# The minimum optical phonon frequency, mean nearest-neighbour distance and density of crystals that contain thallium

Calculations with PET-MAD-S 1.6 in UPET give the minimum optical phonon frequency, mean nearest-neighbour distance and density of the 13 crystals that contain thallium listed below. The mean atomic mass in the table follows from the formula alone and needs no calculation.

```
crystal              structure  min. optical phonon at Γ (cm⁻¹)  mean nearest-neighbour distance (Å)  mean atomic mass (u)  density (g/cm³)
Mg10Al3Tl                   Cm                               59                               2.8731                 37.74             2.91
Na2AlTlCl6              P4/mmm                             -305                               2.6495                 49.00             2.71
CsKTlAgCl6              P4/nmm                              -40                               2.8383                 69.70             3.96
ScTl4AgH8                 Cmmm                             -492                               2.0804                 69.89             6.89
Cs2GaTlBr3F3               R3m                              -66                               2.6346                 83.66             4.95
CsRbTlBiCl6              F-43m                              -61                               2.9940                 84.44             3.81
Na2Tl2PBr                 P4mm                              -62                               2.8875                 94.27             5.28
Be3TlBi2P                P-6m2                             -236                               2.4529                 97.19             7.32
Cs2GaTlI3F3                R3m                              -42                               2.7063                 97.76             4.67
CsTlHBr                   P4mm                              -26                               2.7002                104.55             4.67
TlBiTeSe                   R3m                               40                               3.0936                154.98             7.81
TlPbI3        cubic perovskite                              -41                               3.3901                158.46             5.36
Lu2TlAg                Heusler                               73                               3.1271                165.55            11.68
```

As a rule, though not without exceptions, a higher minimum optical phonon frequency goes with a larger mean nearest-neighbour distance in this table. Mg10Al3Tl and TlPbI3 go against the tendency. With 59 cm⁻¹ against -41 cm⁻¹, the minimum optical phonon frequency of Mg10Al3Tl is higher, while its mean nearest-neighbour distance, 2.8731 Å, is smaller than that of TlPbI3, 3.3901 Å. The highest minimum optical phonon frequency belongs to Lu2TlAg (73 cm⁻¹), the lowest minimum optical phonon frequency to ScTl4AgH8 (-492 cm⁻¹).

In the phonon table, a negative frequency stands for an imaginary one. An imaginary frequency means the structure is not stable in this form.